We calculated the minimum direct gap, electron affinity and ionisation energy of 6 films with (110) faces with HISS+SOC, using the unnamed plane-wave code, and collected the results in the table below. For the structures, we relied on a prior relaxation with HSE06.

```
crystal       crystal structure    film  minimum direct gap (eV)  electron affinity (eV)  ionisation energy (eV)
GaAlAs2(110)              I-42d   6.0 Å                      1.3                    4.76                     5.9
Ba4P2O(110)                Cmce  13.0 Å                      1.6                    1.20                     2.7
GaAlSb2(110)              I-42d   8.7 Å                      1.9                    3.89                     5.2
CdSiP2(110)               I-42d  14.0 Å                      2.2                    4.11                     6.2
Mg2SbN3(110)             Cmc2_1   5.1 Å                      2.5                    3.75                     6.2
Bi2SeO6(110)               Ccce   5.3 Å                      4.6                    3.10                     7.7
```

Crystals with a higher ionisation energy tend to have a larger minimum direct gap as well, though not in every case. One exception is GaAlAs2(110) compared with Ba4P2O(110): GaAlAs2(110) has the higher ionisation energy of the two (5.9 eV against 2.7 eV), yet its minimum direct gap is smaller (1.3 eV against 1.6 eV). Looking at the minimum direct gap, Bi2SeO6(110) comes out on top with 4.6 eV, and GaAlAs2(110) comes last with 1.3 eV.